I ran r2SCAN calculations in VASP for 7 crystals of space group I4_1/amd. The table gives their maximum atomic spin moment and band gap. The geometries come from an earlier relaxation with PBE. That is not the method behind the values here.

| crystal | max. spin moment of an atom (μB) | band gap (eV) |
|---|---|---|
| LiVO2 | 1.707 | 0.00 |
| VO2 | 1.144 | 0.00 |
| CeVO4 | 0.799 | 0.00 |
| Cu2GeO4 | 0.659 | 0.54 |
| LiCoF4 | 3.164 | 0.87 |
| TmVO4 | 1.912 | 1.38 |
| LiFeF4 | 4.263 | 2.00 |

Averaged over the 4 crystals that contain vanadium, the band gap is 0.34 eV. For the rest it is 1.14 eV. Crystals with a larger maximum atomic spin moment mostly have a larger band gap as well. It is a tendency, not a strict rule. LiVO2 and Cu2GeO4 go against this. LiVO2 has the larger maximum atomic spin moment, 1.707 μB against 0.659 μB. Yet its band gap is smaller, 0.00 eV against 0.54 eV.